### Calculated outward shift of the neighbours and defect formation energy for point defects in crystals that contain platinum

Calculated outward shift of the neighbours and defect formation energy for 16 point defects in crystals that contain platinum (PET-OMAD-S, UPET 0.3.1).

| crystal | crystal structure | defect | mean outward shift of neighbours (Å) | defect formation energy (eV) |
|---|---|---|---|---|
| Pt4SiGe3 | Pm | Pt vacancy (site 3 of 4), cell of 31 atoms | -0.081 | 1.61 |
| PdPtW | Imm2 | Pd-on-W antisite, −1.2% biaxial strain in the (001) plane, cell of 27 atoms | 0.022 | 0.41 |
| PdPt3Si3Ge | Pm | Ge vacancy, cell of 31 atoms | -0.041 | 0.96 |
| TiPt | Pmma | Pt vacancy, cell of 31 atoms | -0.026 | 1.39 |
| Pt7Sb | Fm-3m | Pt vacancy (next to 10 Pt and 2 Sb), cell of 31 atoms | -0.061 | 0.74 |
| Pt2Si | P31m | Pt-on-Si antisite (site 2 of 2), cell of 27 atoms | 0.104 | 4.35 |
| AlCuPt2 | P4/mmm | Al-on-Cu antisite, cell of 32 atoms | 0.011 | -1.46 |
| PtRu3 | Cu3Au type | Pt-on-Ru antisite, cell of 32 atoms | 0.025 | -0.03 |
| Pt2TeS | – | Te vacancy, sheet, cell of 35 atoms | -0.129 | 1.15 |
| PtTe | R-3m | Te vacancy, −1% biaxial strain in the (0001) plane, cell of 27 atoms | -0.069 | 2.36 |
| PtMo | WC type | Mo vacancy, −1% biaxial strain in the (0001) plane, cell of 35 atoms | -0.023 | 1.69 |
| YPtSb | half-Heusler | Sb vacancy, cell of 23 atoms | 0.110 | 3.90 |
| Pt5Rh3 | I4/mmm | Pt vacancy (next to 8 Pt and 4 Rh), −0.5% biaxial strain in the (001) plane, cell of 31 atoms | -0.051 | 1.19 |
| BaSrPt2Sb6 | Amm2 | Sb vacancy (site 2 of 3), cell of 29 atoms | -0.190 | 0.74 |
| PdPtGe | P-62m | Pt-on-Ge antisite (next to 3 Pd and 6 Pt), cell of 27 atoms | 0.082 | 2.64 |
| Pt2TeSe3 | – | Pt-on-Te antisite, sheet, cell of 24 atoms | -0.158 | 1.56 |

No clear trend links the defect formation energy to the outward shift of the neighbours here. Range of defect formation energy: from -1.46 eV for the Al-on-Cu antisite in AlCuPt2 up to 4.35 eV for the Pt-on-Si antisite in Pt2Si.

Note on defects: neutral, and energies for atoms swapped with the pure elements.